**Table of calculated density and formation energy for crystals of space group C2/c**

The following table summarizes the density and formation energy calculated for 6 crystals of space group C2/c, where every calculation used r2SCAN+D3(BJ) in GPAW 26.7.0.

| crystal | density (g/cm³) | formation energy (eV/atom) |
|---|---|---|
| HgPSe3 | 6.1 | -0.1990 |
| AsS | 3.6 | -0.2125 |
| RuO4 | 3.8 | -0.7289 |
| Na3BSe3 | 3.3 | -0.9757 |
| Na3BSeS2 | 2.5 | -1.1231 |
| Na3BS3 | 2.1 | -1.2022 |

- The density ranges from 2.1 g/cm³ for Na3BS3 to 6.1 g/cm³ for HgPSe3.
- A higher formation energy is mostly found in crystals whose density is also higher.
- Not all pairs follow the trend. For RuO4, the density is higher than for AsS (3.8 g/cm³ against 3.6 g/cm³), while the formation energy of RuO4 (-0.7289 eV/atom) is lower than that of AsS (-0.2125 eV/atom).
- The 3 crystals that contain boron have a mean density of 2.6 g/cm³, while the remaining ones average 4.5 g/cm³.